# Calculated formation energy and volume per atom of crystals that contain yttrium

Listed below are the formation energy and volume per atom of 16 crystals that contain yttrium. All values were obtained from calculations with SevenNet-0 in SevenNet 0.13.0.

| crystal | formation energy (eV/atom) | volume per atom (Å³) |
|---|---|---|
| YFeNi3Pt (P-6m2) | −0.381 | 14.9 |
| YSc3Ga3In2N9 (P31m) | −0.778 | 11.7 |
| YSc3In2B3N9 (P31m) | −0.804 | 11.3 |
| YSc2InN4 (C2/m) | −1.348 | 12.7 |
| YN (P6_3/mmc) | −1.648 | 17.4 |
| Ba2YRuO6 (Fm-3m) | −2.471 | 15.1 |
| YInO3 (Pm) | −2.489 | 13.4 |
| YAl4Ga2InO12 (R3) | −2.515 | 10.4 |
| LuYTi2O6 (P4/mmm) | −2.922 | 11.7 |
| YHf2InO7 (C2) | −3.054 | 16.0 |
| Y2ScAlO6 (P4/mmm) | −3.137 | 11.6 |
| YAlO3 (P6_3/mmc) | −3.264 | 12.1 |
| YAlO3 (Imma) | −3.324 | 10.4 |
| LaYAl2O6 (R-3) | −3.325 | 10.8 |
| LaY5Al2O12 (Cm) | −3.444 | 13.8 |
| LaYO3 (C2/m) | −3.472 | 15.3 |

No clear relation between the volume per atom and the formation energy is seen in this table. The lowest formation energy is obtained for LaYO3, with −3.472 eV/atom, and the highest for YFeNi3Pt, with −0.381 eV/atom.